### Crystals that contain yttrium and their calculated band gap and effective electron mass

The table lists the band gap and effective electron mass of 15 crystals that contain yttrium. All values were calculated with LDA in SIESTA.

| crystal | structure | band gap (eV) | electron mass (mₑ) |
|---|---|---|---|
| YGa2N3 | I-4m2 | 1.17 | 0.20 |
| YGaN2 | P-4m2 | 0.43 | 0.24 |
| YTlO3 | R32 | 1.09 | 0.25 |
| YSc2InN4 | P1 | 0.63 | 0.27 |
| LiYTe2 | R-3m | 0.65 | 0.34 |
| YScGaN3 | P3m1 | 0.66 | 0.35 |
| Y3Sc2In3N8 | Cm | 1.05 | 0.36 |
| Y2AlGa2InN6 | P1 | 2.44 | 0.43 |
| YScInN3 | P3m1 | 1.07 | 0.45 |
| KYSe2 | R-3m | 1.71 | 0.47 |
| YSc2InO6 | Cm | 3.23 | 0.56 |
| YAgO2 | R-3m | 2.61 | 0.61 |
| Y3Sc2Al3N8 | Cm | 1.17 | 0.67 |
| Y3Sc2Ga3N8 | Cm | 1.39 | 0.87 |
| YTaO4 | P2/c | 3.92 | 1.57 |

In most cases, the crystal with the larger effective electron mass also has the larger band gap. YScGaN3 and YGa2N3 form an exception. YScGaN3 has the larger effective electron mass of the two, with 0.35 mₑ against 0.20 mₑ. Its band gap, however, is smaller, with 0.66 eV against 1.17 eV.